The table below lists the maximum atomic spin moment, Young's modulus and lattice parameter a of 9 crystals of the Cu3Au type. All values were calculated with LDA in VASP.

<table>
<tr><th>crystal</th><th>max. spin moment of an atom (μB)</th><th>Young's modulus (GPa)</th><th>a (Å)</th></tr>
<tr><td>AlCo3</td><td>0.43</td><td>250.7</td><td>3.46</td></tr>
<tr><td>ZnFe3</td><td>1.91</td><td>196.0</td><td>3.52</td></tr>
<tr><td>Fe3Ag</td><td>2.22</td><td>206.5</td><td>3.63</td></tr>
<tr><td>Ni3Pd</td><td>0.66</td><td>263.6</td><td>3.55</td></tr>
<tr><td>Fe3Au</td><td>2.37</td><td>216.4</td><td>3.66</td></tr>
<tr><td>NiPt3</td><td>0.48</td><td>271.4</td><td>3.80</td></tr>
<tr><td>FeCo3</td><td>1.44</td><td>368.3</td><td>3.39</td></tr>
<tr><td>LiFe3</td><td>1.73</td><td>166.5</td><td>3.43</td></tr>
<tr><td>FeNi3</td><td>2.71</td><td>298.9</td><td>3.45</td></tr>
</table>

Of all entries, FeCo3 has the highest Young's modulus (368.3 GPa) and LiFe3 has the lowest Young's modulus (166.5 GPa). Knowing the maximum atomic spin moment of a crystal here tells you little about its Young's modulus, because the two do not track each other in any clear way.